### Electron affinity, minimum direct gap, surface energy and ionisation energy across a set of films that contain barium

For 11 films that contain barium, we calculated the electron affinity, minimum direct gap, surface energy and ionisation energy with PBE, running GPAW. Here is what came out.

| crystal | crystal structure | film | electron affinity (eV) | minimum direct gap (eV) | surface energy (J/m²) | ionisation energy (eV) |
|---|---|---|---|---|---|---|
| BaF2(001) | Pnma | 12.0 Å | 0.98 | 5.901 | 0.38 | 6.82 |
| BaCl2(010) | Pnma | 4.7 Å | 2.12 | 5.734 | 0.12 | 7.86 |
| BaCeO2F2(11-20) | R3m | 4.1 Å | 3.02 | 2.151 | 0.37 | 5.16 |
| Ba2LaTaO6(010) | C2/m | 9.2 Å | 2.97 | 2.049 | 1.09 | 5.02 |
| Ba2PbO4(001) | I4/mmm | 6.7 Å | 2.27 | 1.706 | 0.55 | 3.74 |
| BaSeS(010) | Cc | 9.8 Å | 3.10 | 1.275 | 0.50 | 4.36 |
| BaS(110) | rock salt | 6.8 Å | 2.29 | 1.181 | 0.72 | 3.47 |
| Ba2TaBiO6(010) | C2/m | 9.1 Å | 3.48 | 0.983 | 0.79 | 4.44 |
| Ba2Te3(110) | I4_1md | 7.0 Å | 3.43 | 0.741 | 0.32 | 4.16 |
| BaAg2SnSe4(001) | I222 | 12.9 Å | 4.21 | 0.607 | 0.20 | 4.82 |
| Ba2InBi(110) | Amm2 | 7.2 Å | 2.59 | 0.352 | 0.37 | 2.77 |

As a rough rule here, the larger the minimum direct gap, the higher the ionisation energy. A case that breaks the pattern is Ba2PbO4(001) next to BaAg2SnSe4(001). Its minimum direct gap is larger, 1.706 eV compared with 0.607 eV, and still its ionisation energy is lower, 3.74 eV compared with 4.82 eV. The minimum direct gap ranges from 0.352 eV for Ba2InBi(110) up to 5.901 eV for BaF2(001).